### Calculated volume per atom, effective hole mass, band gap and effective electron mass for crystals of space group Cm

Using VASP with PBEsol, the volume per atom, effective hole mass, band gap and effective electron mass were calculated for 20 crystals of space group Cm. The table below shows what came out.

```
crystal        volume per atom (Å³)  hole mass (mₑ)  band gap (eV)  electron mass (mₑ)
NaLiSi4N6                     10.24             2.4          4.501               0.468
Ca4IBr7                       32.90             1.5          3.906               0.723
LuAl2InO6                     11.99             3.4          3.042               0.343
AsP2N5                        10.12             1.1          2.431               0.809
HfSi2Ge4SnO16                  9.72             1.4          2.078               0.306
GaBiO3                        12.93             0.8          2.025               0.366
Sc2Zn2AlInO8                  11.91             0.8          1.928               0.281
Mg2Cd2SeS3                    24.54             0.6          1.764               0.174
Mg2ZnCd2Se2S3                 23.94             0.7          1.477               0.162
Al3Ga2InAsP5                  21.50             0.3          1.344               0.220
K4AgAuBiSb                    33.61             1.2          1.008               0.339
Cd2PbTe2Se                    32.07             0.5          0.978               0.307
AlInB2N4                      10.05             1.0          0.949               0.292
ZnCd9Hg2S12                   24.40             0.3          0.803               0.097
Cd5Se2S3                      26.12             0.2          0.721               0.083
Ga5As4P                       22.13             0.1          0.675               0.042
YSc3InN5                      12.11             0.5          0.661               0.369
Al3In5As4P4                   24.68             0.1          0.629               0.066
Zn3HgTe4                      29.51             0.1          0.572               0.054
Cs3Bi7Se12                    32.51             0.3          0.550               0.204
```

- Comparing any two crystals in the table, the one with the larger effective electron mass will usually have the larger effective hole mass too. This is a general pattern rather than a rule without exceptions.
- One exception is given by YSc3InN5 and AlInB2N4, with values of effective electron mass of 0.369 mₑ and 0.292 mₑ and values of effective hole mass of 0.5 mₑ and 1.0 mₑ. Here the crystal with the larger effective electron mass, YSc3InN5, has the smaller effective hole mass.
- Taking the mean effective electron mass over the 4 crystals that contain nitrogen gives 0.485 mₑ. For the remaining crystals, the mean is 0.235 mₑ.
- The crystal with the largest effective electron mass is AsP2N5 (0.809 mₑ), and the one with the smallest effective electron mass is Ga5As4P (0.042 mₑ).
- LuAl2InO6 and K4AgAuBiSb have nearly the same effective electron mass, 0.343 mₑ and 0.339 mₑ, but their effective hole mass differs clearly: 3.4 mₑ against 1.2 mₑ.

It is good to know that PBEsol tends to give band gaps smaller than those found by measurement.